Listed below are the density and volume per atom of 12 crystals of space group C2, as calculated with PBEsol in Quantum ESPRESSO. The column for mean atomic mass comes straight from the formula of each crystal, not from the calculations.

\begin{tabular}{lrrr}
\hline
crystal & density (g/cm³) & volume per atom (Å³) & mean atomic mass (u) \\
\hline
CsAlSiO4 & 3.67 & 16.28 & 36.00 \\
Li7Mn4CoO12 & 4.29 & 8.37 & 21.64 \\
Al2GaIn5S8 & 4.36 & 22.72 & 59.64 \\
Li7Mn4RhO12 & 4.54 & 8.59 & 23.47 \\
Hf2SnO6 & 4.58 & 23.05 & 63.52 \\
Al8Cu3Rh & 4.82 & 14.63 & 42.45 \\
Tc2N3F3 & 5.00 & 12.23 & 36.63 \\
Li7Mn4IrO12 & 5.24 & 8.62 & 27.19 \\
Si3Ge5Pb2 & 5.80 & 24.68 & 86.18 \\
Sc2Au2Se3O3 & 7.26 & 17.57 & 76.88 \\
HfTiSi2Ge2 & 7.58 & 15.61 & 71.30 \\
Cu5Au3O4 & 9.46 & 14.23 & 81.05 \\
\hline
\end{tabular}

- Crystals with a higher density mostly have a higher mean atomic mass as well, though the rule does not hold for every pair.
- For Li7Mn4IrO12 and Al2GaIn5S8 the tendency is reversed: density 5.24 g/cm³ against 4.36 g/cm³, mean atomic mass 27.19 u against 59.64 u, so Li7Mn4IrO12 has the higher density but the lower mean atomic mass.
- More room per atom makes Al2GaIn5S8 less dense than Li7Mn4IrO12, despite its heavier atoms. The volume per atom is 22.72 Å³ for Al2GaIn5S8 and 8.62 Å³ for Li7Mn4IrO12.
- Averaged over the 3 crystals that contain aluminium, the density is 4.28 g/cm³, against 5.97 g/cm³ for the rest.